# Mean nearest-neighbour distance and density of crystals that contain scandium

Using OFR2 in VASP, mean nearest-neighbour distance and density were calculated for 13 crystals that contain scandium, and the table gives the results. Mean atomic masses are taken from the formula and are not results of the calculations.

| crystal | structure | mean nearest-neighbour distance (Å) | density (g/cm³) | mean atomic mass (u) |
|---|---|---|---|---|
| ScTa5 | P-62m | 2.92 | 13.963 | 158.3 |
| ScHf5 | P-62m | 3.10 | 11.811 | 156.2 |
| ScPd2Sn | Heusler | 2.82 | 9.080 | 94.1 |
| Sc3Sb2S | P-3m1 | 2.78 | 5.130 | 68.4 |
| ScAgS2 | P3m1 | 2.49 | 4.420 | 54.2 |
| ScTi5 | P-62m | 2.88 | 4.382 | 47.4 |
| Sc2Si | P-62m | 2.79 | 3.278 | 39.3 |
| YScV2O8 | I-4 | 1.82 | 4.580 | 30.3 |
| ScN | WC type | 2.27 | 4.226 | 29.5 |
| ScN | rock salt | 2.24 | 4.338 | 29.5 |
| ScVO4 | I4_1/a | 1.81 | 4.280 | 26.6 |
| ScB3N4 | Amm2 | 1.60 | 3.399 | 16.7 |
| ScB3N4 | P-43m | 1.70 | 3.513 | 16.7 |

The mean nearest-neighbour distance and the mean atomic mass tend to rise together: a crystal whose mean nearest-neighbour distance is larger usually has a higher mean atomic mass. ScTi5 runs against this: its mean nearest-neighbour distance is larger than that of Sc3Sb2S (2.88 Å against 2.78 Å), yet its mean atomic mass, 47.4 u, is lower than the 68.4 u of Sc3Sb2S. At the top of the range, ScHf5 reaches a mean nearest-neighbour distance of 3.10 Å. At the bottom stands ScB3N4 (Amm2) with 1.60 Å.